Calculated data: net spin moment per atom, degree of spin polarisation near the Fermi level and density of states near the Fermi level of 9 crystals that contain titanium. Method: revPBE. Program: SIESTA. The crystal structures come from an earlier relaxation with PBEsol.

```
crystal    structure  net moment per atom (μB)  degree of spin polarisation (%)  DOS within 0.2 eV of the Fermi level (states/eV per atom)
TiMnN2      P6_3/mmc                       0.6                            14.43                                                       0.71
CaTiAsI         Pmm2                       0.5                            99.43                                                       0.43
CaTiAsBr        Pmm2                       0.5                            82.40                                                       0.67
ZrTiCoSi2      I-4m2                       0.2                            39.68                                                       0.87
SrTi3O6          R32                       0.2                            94.31                                                       0.48
TiNbO4         I-4m2                       0.1                            68.21                                                       0.54
Lu2TiAlO6       I4/m                       0.1                            93.06                                                       0.49
Ti2VMn4W        R-3m                       0.1                            29.86                                                       0.54
TiCdH3F3        Pmmm                       0.0                            72.16                                                       0.12
```

For density of states near the Fermi level, the top value is 0.87 states/eV per atom, for ZrTiCoSi2. The bottom value is 0.12 states/eV per atom, for TiCdH3F3. There is a tendency here. Crystals with a higher density of states near the Fermi level usually have a lower degree of spin polarisation near the Fermi level. SrTi3O6 goes against this: its density of states near the Fermi level is higher than that of TiCdH3F3 (0.48 states/eV per atom against 0.12 states/eV per atom), yet its degree of spin polarisation near the Fermi level is higher (94.31 % against 72.16 %).